The table lists the maximum shift of a host atom and defect formation energy of 12 lithium interstitials, calculated with MACE-MPA-0 in MACE.

```
crystal    crystal structure                                                                      defect  max. shift of a host atom (Å)  defect formation energy (eV)
Si2GeO6                   C2                                           Li interstitial, cell of 37 atoms                          0.187                         -1.76
SnO2                P4_2/mnm                                           Li interstitial, cell of 25 atoms                          0.118                         -1.12
GaInAs2                P-4m2                                           Li interstitial, cell of 33 atoms                          0.068                         -0.39
Al2GaInO6                 R3                                           Li interstitial, cell of 41 atoms                          0.269                         -0.10
GaP                 wurtzite                                           Li interstitial, cell of 37 atoms                          0.118                         -0.03
SiGe                      Cm                                           Li interstitial, cell of 33 atoms                          0.088                          0.00
Si2Ge                     Cm                                           Li interstitial, cell of 37 atoms                          0.086                          0.11
BP                      Imm2  Li interstitial, −1.2% biaxial strain in the (110) plane, cell of 33 atoms                          0.040                          0.30
Ba2ZnN2               I4/mmm                                           Li interstitial, cell of 26 atoms                          0.260                          0.77
AlN                 P6_3/mmc                                           Li interstitial, cell of 33 atoms                          0.133                          1.24
GeC7                   P-43m                                           Li interstitial, cell of 65 atoms                          0.088                          2.79
MoSi2                 P6_222                                           Li interstitial, cell of 28 atoms                          0.253                          3.18
```

Of the crystals listed, the Li interstitial in Al2GaInO6 has the largest maximum shift of a host atom, 0.269 Å, and the Li interstitial in BP has the smallest, 0.040 Å. Knowing the defect formation energy of a crystal in this table does not allow a useful estimate of its maximum shift of a host atom. Energies of the defects refer to the neutral state and to exchange of atoms with the pure elements.